Crystals that contain gallium: effective electron mass, formation energy and mean nearest-neighbour distance

This screening covers 9 crystals that contain gallium. For each crystal, the effective electron mass, formation energy and mean nearest-neighbour distance were computed at the HSE06 level using the unnamed code.

| crystal | structure | electron mass (mₑ) | formation energy (eV/atom) | mean nearest-neighbour distance (Å) |
|---|---|---|---|---|
| LaGaO3 | R-3c | 0.5 | -2.7970 | 2.06 |
| Sc4GaN5 | R-3m | 0.3 | -1.6783 | 2.21 |
| AlGa2Au3O6 | C2/m | 0.5 | -1.4349 | 1.98 |
| GaAgO2 | R-3m | 0.4 | -1.2827 | 2.02 |
| Al4GaN5 | R-3m | 0.4 | -1.0934 | 2.03 |
| Mg2GaAgSe4 | I-42m | 0.2 | -0.9957 | 2.49 |
| ZnGa2CdCu2S6 | P1 | 0.2 | -0.7561 | 2.30 |
| GaAg2BSe3S | P1 | 0.2 | -0.3933 | 2.19 |
| GaAg2BSe4 | I-4 | 0.1 | -0.3650 | 2.27 |

There is an inverse tendency between formation energy and effective electron mass. Crystals with a higher formation energy mostly show a smaller effective electron mass. An example against the trend is GaAgO2. Its formation energy of -1.2827 eV/atom exceeds the -1.6783 eV/atom of Sc4GaN5. Its effective electron mass of 0.4 mₑ is nonetheless larger than that of Sc4GaN5, which is 0.3 mₑ.

Splitting the table helps here. The 3 crystals that contain oxygen average -1.8382 eV/atom in formation energy, and the rest average -0.8803 eV/atom. The formation energy of GaAg2BSe4 is the highest in this set, at -0.3650 eV/atom. At the other end, LaGaO3 has a formation energy of -2.7970 eV/atom.